# The density of states at the Fermi level and maximum atomic spin moment of crystals that contain cobalt

This table collects the calculated density of states at the Fermi level and maximum atomic spin moment of 9 crystals that contain cobalt. All values come from PBE calculations carried out in VASP. Before these calculations, the crystal structures were relaxed with PBEsol.

| crystal | DOS at the Fermi level (states/eV per atom) | max. spin moment of an atom (μB) |
|---|---|---|
| LaCo2As2 (I4/mmm) | 0.49 | 0.8 |
| Mn4Co4CN (P4/mmm) | 0.99 | 2.3 |
| LaCo2P2 (I4/mmm) | 0.74 | 0.4 |
| Co2Ni3Cu (C2/m) | 0.81 | 1.7 |
| Fe4Co4CN (P4/mmm) | 1.13 | 1.9 |
| TiCo (P4/nmm) | 0.98 | 1.1 |
| Mn2FeCo (P4/mmm) | 0.81 | 2.4 |
| FeCoSb4 (P2/m) | 0.41 | 0.6 |
| CoPdGe2 (Pmm2) | 0.64 | 0.3 |

Of the crystals listed, Mn2FeCo has the largest maximum atomic spin moment (2.4 μB) and CoPdGe2 the smallest maximum atomic spin moment (0.3 μB). Crystals with a larger maximum atomic spin moment tend to have a higher density of states at the Fermi level as well. LaCo2As2 is an exception: its maximum atomic spin moment is larger than that of LaCo2P2 (0.8 μB against 0.4 μB), yet its density of states at the Fermi level is lower (0.49 states/eV per atom against 0.74 states/eV per atom).